Calculated band gap, electron affinity and surface energy of films that contain calcium

The table below lists the band gap, electron affinity and surface energy of 10 films that contain calcium, all calculated with LDA in VASP.

```json
[
  {"crystal": "Sr2CaF6(11-20)", "crystal structure": "P-3m1", "film": "3.9 Å", "band gap (eV)": 6.027, "electron affinity (eV)": 1.380, "surface energy (J/m²)": 0.64},
  {"crystal": "CaZrO3(11-20)", "crystal structure": "P3m1", "film": "7.1 Å", "band gap (eV)": 3.527, "electron affinity (eV)": 1.310, "surface energy (J/m²)": 1.16},
  {"crystal": "CaMoO4(001)", "crystal structure": "I4_1/a", "film": "13.8 Å", "band gap (eV)": 3.293, "electron affinity (eV)": 4.348, "surface energy (J/m²)": 0.65},
  {"crystal": "CaO(001)", "crystal structure": "rock salt", "film": "14.2 Å", "band gap (eV)": 3.126, "electron affinity (eV)": 1.264, "surface energy (J/m²)": 0.85},
  {"crystal": "Sr3Ca2O5(010)", "crystal structure": "C2/m", "film": "7.0 Å", "band gap (eV)": 2.080, "electron affinity (eV)": 1.560, "surface energy (J/m²)": 1.39},
  {"crystal": "BaCa2Sb2(11-20)", "crystal structure": "P-3m1", "film": "10.2 Å", "band gap (eV)": 1.123, "electron affinity (eV)": 2.836, "surface energy (J/m²)": 0.68},
  {"crystal": "CaTe(110)", "crystal structure": "rock salt", "film": "11.1 Å", "band gap (eV)": 1.107, "electron affinity (eV)": 3.229, "surface energy (J/m²)": 0.78},
  {"crystal": "CaBe2As2(11-20)", "crystal structure": "P-3m1", "film": "11.4 Å", "band gap (eV)": 0.967, "electron affinity (eV)": 3.162, "surface energy (J/m²)": 0.86},
  {"crystal": "CaZn2Sb2(11-20)", "crystal structure": "P-3m1", "film": "6.6 Å", "band gap (eV)": 0.293, "electron affinity (eV)": 3.902, "surface energy (J/m²)": 0.66},
  {"crystal": "CaMoS2Cl(100)", "crystal structure": "I-4m2", "film": "7.6 Å", "band gap (eV)": 0.206, "electron affinity (eV)": 5.055, "surface energy (J/m²)": 0.40}
]
```

The band gap ranges from 0.206 eV for CaMoS2Cl(100) to 6.027 eV for Sr2CaF6(11-20). In these crystals, a larger band gap generally goes along with a smaller electron affinity. A counterexample is provided by CaMoO4(001), whose band gap of 3.293 eV is larger than the 1.123 eV of BaCa2Sb2(11-20), while its electron affinity of 4.348 eV is larger than that of BaCa2Sb2(11-20), which is 2.836 eV. Likewise, Sr2CaF6(11-20) does not follow the tendency when set beside CaO(001). Its band gap of 6.027 eV is larger than the 3.126 eV of CaO(001), while its electron affinity, at 1.380 eV, is larger than the 1.264 eV of CaO(001).